**Computed mean nearest-neighbour distance and minimum optical phonon frequency for crystals of three elements**

For 7 crystals of three elements, we calculated mean nearest-neighbour distance and minimum optical phonon frequency with r2SCAN in VASP. The results are in the table.

```
crystal   structure  mean nearest-neighbour distance (Å)  min. optical phonon at Γ (cm⁻¹)
GaH2F        P4/mmm                                 1.76                            134.2
AlAgCl4       P-42c                                 2.22                             17.1
YRu2Si2      I4/mmm                                 2.53                            140.0
YRh2Si2      I4/mmm                                 2.53                            136.4
Hg6TeS5        P31m                                 2.59                             19.7
GaIn3Sb4       Amm2                                 2.75                             33.3
In4BiSb3      P-43m                                 2.86                             33.7
```

Across the table, the mean nearest-neighbour distance ranges from 1.76 Å for GaH2F to 2.86 Å for In4BiSb3. The minimum optical phonon frequency and the mean nearest-neighbour distance show no clear relation in this table. GaH2F and YRh2Si2 have nearly the same minimum optical phonon frequency (134.2 cm⁻¹ and 136.4 cm⁻¹). Their mean nearest-neighbour distance differs clearly: 1.76 Å against 2.53 Å.